### Young's modulus, mean nearest-neighbour distance, density and Poisson's ratio across crystals that contain iodine

Quantum ESPRESSO 7.5 calculations with PBEsol give the Young's modulus, mean nearest-neighbour distance, density and Poisson's ratio of the 10 crystals that contain iodine listed here.

| crystal | structure | Young's modulus (GPa) | mean nearest-neighbour distance (Å) | density (g/cm³) | Poisson's ratio |
|---|---|---|---|---|---|
| Cs3RbI4 | Im-3m | 19.82 | 3.8720 | 4.6 | 0.25 |
| Cs2RbI3 | P-3m1 | 19.30 | 3.8366 | 4.6 | 0.25 |
| CsI | rock salt | 11.52 | 3.8169 | 3.9 | 0.31 |
| K2MgI4 | I4/mmm | 14.54 | 3.0266 | 3.6 | 0.34 |
| Na4ICl3 | Pm-3m | 31.39 | 2.9361 | 2.7 | 0.26 |
| Li4I3Cl | Pm-3m | 38.59 | 2.8748 | 3.9 | 0.23 |
| Li2ICl | P4/mmm | 41.59 | 2.7544 | 3.4 | 0.24 |
| CuI | zinc blende | 44.95 | 2.5706 | 6.0 | 0.35 |
| MgZr2IN3 | P4/mmm | 146.53 | 2.2991 | 5.9 | 0.28 |
| NaIO4 | I4_1/a | 40.23 | 1.9179 | 4.2 | 0.28 |

- Extremes of Young's modulus: MgZr2IN3 at 146.53 GPa and CsI at 11.52 GPa.
- Young's modulus and mean nearest-neighbour distance tend to move in opposite directions across the table.
- An exception is Cs3RbI4: its Young's modulus is higher than that of CsI (19.82 GPa against 11.52 GPa), yet its mean nearest-neighbour distance is larger (3.8720 Å against 3.8169 Å).